Calculations with PBEsol in the unnamed code gave the surface energy, mean nearest-neighbour distance, work function and density of states near the Fermi level of the 9 films that contain titanium in this table.

| crystal | crystal structure | film | surface energy (J/m²) | mean nearest-neighbour distance (Å) | work function (eV) | DOS within 0.2 eV of the Fermi level (states/eV per atom) |
|---|---|---|---|---|---|---|
| TiMo(100) | Cmmm | 4.7 Å | 2.70 | 2.5501 | 3.6 | 1.337 |
| TiAu(110) | Pmma | 4.9 Å | 1.67 | 2.6129 | 4.7 | 1.306 |
| Ti2TaBi(110) | P4/mmm | 7.4 Å | 1.43 | 2.7685 | 4.2 | 1.202 |
| TiAl(010) | C2/m | 7.3 Å | 2.05 | 2.6695 | 3.5 | 0.940 |
| TiNbAl2Ru4(11-20) | R-3m | 8.6 Å | 2.71 | 2.5509 | 4.7 | 0.591 |
| HfTiSi2(100) | Pmn2_1 | 9.2 Å | 2.13 | 2.4865 | 3.8 | 0.477 |
| HfTiSi4(110) | F222 | 4.2 Å | 2.14 | 2.4552 | 3.7 | 0.470 |
| Hf2TiNbC4(010) | C2/m | 6.4 Å | 3.69 | 2.0771 | 3.5 | 0.398 |
| TiIr2WO8(001) | Immm | 9.8 Å | 0.97 | 1.9405 | 5.2 | 0.323 |

Of these, TiMo(100) has the highest density of states near the Fermi level (1.337 states/eV per atom) and TiIr2WO8(001) the lowest density of states near the Fermi level (0.323 states/eV per atom). Where the mean nearest-neighbour distance is larger, the density of states near the Fermi level tends to be higher as well.

Compare TiAl(010) and TiMo(100): TiAl(010) has the larger mean nearest-neighbour distance (2.6695 Å, 2.5501 Å), but the lower density of states near the Fermi level (0.940 states/eV per atom, 1.337 states/eV per atom). The mean nearest-neighbour distance of TiMo(100), 2.5501 Å, is close to that of TiNbAl2Ru4(11-20), 2.5509 Å. The density of states near the Fermi level is not: 1.337 states/eV per atom for TiMo(100), 0.591 states/eV per atom for TiNbAl2Ru4(11-20). For the 3 crystals that contain hafnium, the mean density of states near the Fermi level is 0.448 states/eV per atom. For the rest it is 0.950 states/eV per atom.